# Crystals that contain tellurium, calculated formation energy, minimum direct gap and volume per atom

This table holds calculated formation energy, minimum direct gap and volume per atom for 10 crystals that contain tellurium. The calculations used AM05 and were run in SIESTA. Unlike the other columns, the mean atomic mass follows directly from the formula.

```
crystal,formation energy (eV/atom),mean atomic mass (u),minimum direct gap (eV),volume per atom (Å³)
Rb2NiTe2 (Immm),-0.61,96.97,0.4,33.55
CaGa2Te4 (Cccm),-0.69,98.56,0.5,31.19
Zn3Hg3TeSe2S3 (P31m),-0.47,98.30,0.5,24.74
SrGa2Te4 (Cccm),-0.76,105.35,0.5,33.02
Ga2PbTe4 (Cccm),-0.32,122.44,0.8,32.11
ZnCdTe2 (R3m),-0.30,108.25,0.8,31.83
ZnCdTe2 (P6_3mc),-0.30,108.25,0.9,31.86
ZnPbTe2 (P6_3mc),-0.18,131.94,0.9,36.92
MgIn2Te4 (I-4),-0.45,109.19,1.2,35.20
Si2TeS3 (C2),-0.46,46.66,2.1,25.85
```

ZnPbTe2 has the highest formation energy in the table, at -0.18 eV/atom. SrGa2Te4 has the lowest, at -0.76 eV/atom. The mean atomic mass and the formation energy tend to increase together in this table. SrGa2Te4 and Si2TeS3 go against this tendency. SrGa2Te4 has the higher mean atomic mass of the two (105.35 u against 46.66 u). Yet its formation energy is lower: -0.76 eV/atom against -0.46 eV/atom. Of the crystals listed, 4 contain zinc. Their mean formation energy is -0.31 eV/atom, against -0.55 eV/atom for the others.